# Calculated Fermi velocity and density of states near the Fermi level of crystals that contain palladium

I used SIESTA 5.4.2 with RPBE to calculate the Fermi velocity and density of states near the Fermi level of 7 crystals that contain palladium. The table collects the results. All calculations start from structures that I relaxed earlier with PBE. No calculation was needed for the mean atomic mass, since the formula fixes it.

| crystal | mean Fermi velocity (×10⁵ m/s) | DOS within 0.2 eV of the Fermi level (states/eV per atom) | mean atomic mass (u) |
|---|---|---|---|
| MnZnPd2 (Pmmm) | 6.4 | 0.3 | 83 |
| Fe2CoPd (P4/mmm) | 3.7 | 0.6 | 69 |
| Fe2CoPd (R3m) | 3.1 | 0.8 | 69 |
| Co2Pd (CdI2 type) | 3.7 | 0.9 | 75 |
| NiPdW2 (Pmmm) | 3.3 | 1.0 | 133 |
| NiAu2Pd (P4/mmm) | 2.8 | 1.2 | 140 |
| CoNiPd2 (P4/mmm) | 2.2 | 1.6 | 83 |

The Fermi velocity of MnZnPd2, 6.4 ×10⁵ m/s, is the highest in the table, and that of CoNiPd2, 2.2 ×10⁵ m/s, is the lowest. Crystals with a higher Fermi velocity mostly have a lower density of states near the Fermi level. I note Co2Pd and Fe2CoPd (R3m) as one departure from the rule. The Fermi velocity of Co2Pd (3.7 ×10⁵ m/s) is higher than that of Fe2CoPd (R3m) (3.1 ×10⁵ m/s), and still its density of states near the Fermi level, 0.9 states/eV per atom, is higher than 0.8 states/eV per atom. Averaged over the 3 crystals that contain nickel, the Fermi velocity is 2.8 ×10⁵ m/s. For the rest it is 4.2 ×10⁵ m/s.